## Computed density of states near the Fermi level, Fermi velocity and volume per atom for a set of crystals that contain iridium

This table shows the density of states near the Fermi level, Fermi velocity and volume per atom of 18 crystals that contain iridium. None of the values is measured: all were calculated in VASP with SCAN.

| crystal | DOS within 0.2 eV of the Fermi level (states/eV per atom) | mean Fermi velocity (×10⁵ m/s) | volume per atom (Å³) |
|---|---|---|---|
| TaIr3 (Cu3Au type) | 0.3 | 6.9 | 14.281 |
| NiIr (R-3m) | 1.2 | 4.3 | 12.117 |
| NbIr3 (Cu3Au type) | 0.3 | 6.8 | 14.312 |
| AgIr (WC type) | 1.0 | 3.4 | 15.155 |
| Al2Ir (antifluorite) | 0.4 | 8.9 | 16.401 |
| IrSi (CsCl type) | 1.1 | 3.5 | 12.834 |
| PdIr2 (I4/mmm) | 1.1 | 4.4 | 14.007 |
| AuIr (CsCl type) | 1.4 | 4.0 | 15.299 |
| IrRu (P4/mmm) | 0.8 | 7.7 | 13.451 |
| VIr3 (Cu3Au type) | 0.5 | 5.4 | 13.284 |
| TaCuIr2 (P4/mmm) | 0.2 | 5.3 | 13.934 |
| ZrIr3 (Cu3Au type) | 0.6 | 5.4 | 14.970 |
| Co3Ir (P-6m2) | 0.9 | 3.4 | 11.583 |
| LiAl2Ir (Heusler) | 0.4 | 8.3 | 13.294 |
| RhIr (R-3m) | 1.0 | 6.6 | 13.503 |
| PtIr (R-3m) | 1.1 | 5.5 | 14.180 |
| PtIrWMo (Pmm2) | 0.4 | 6.1 | 14.510 |
| TiIr2W (P4/mmm) | 0.7 | 5.0 | 14.504 |

If we compare the volume per atom with the Fermi velocity, no clear pattern appears in this set of crystals. VIr3 and LiAl2Ir have nearly the same volume per atom (13.284 Å³ and 13.294 Å³), but clearly different Fermi velocities: 5.4 ×10⁵ m/s and 8.3 ×10⁵ m/s. The volume per atom ranges from 11.583 Å³ for Co3Ir to 16.401 Å³ for Al2Ir.